Below are the maximum zone-centre phonon frequency without LO shift, minimum optical phonon frequency and band gap of 7 crystals that contain sulfur. They were calculated with LDA. The program was VASP. Mean atomic mass comes directly from the formula. The calculations do not produce it.

| crystal | structure | max. phonon at Γ, no LO shift (cm⁻¹) | mean atomic mass (u) | min. optical phonon at Γ (cm⁻¹) | band gap (eV) |
|---|---|---|---|---|---|
| Rb2S | antifluorite | 160.9 | 67.7 | 86.1 | 1.9 |
| SnPbTeS | Pmm2 | 173.8 | 121.4 | -33.2 | 0.0 |
| ZrS2 | CdI2 type | 326.6 | 51.8 | 164.0 | 0.5 |
| HfS | WC type | 330.0 | 105.3 | 320.6 | 0.0 |
| BaSeS | Cc | 332.0 | 82.8 | 57.8 | 0.9 |
| InMo3S3 | P6_3/m | 372.4 | 71.3 | 38.2 | 0.0 |
| MgS | P6_3mc | 401.8 | 28.2 | 60.1 | 3.4 |

As a rule, a larger band gap goes with a lower mean atomic mass in this table. Rb2S and ZrS2 form an exception. Rb2S has the larger band gap of the two, with 1.9 eV against 0.5 eV. Its mean atomic mass, however, is higher, with 67.7 u against 51.8 u. With LDA, calculated band gaps usually fall below the measured values. The table lists imaginary phonon frequencies as negative numbers. Any negative entry therefore signals an imaginary mode. Such a mode tells us that the structure is not stable in this form.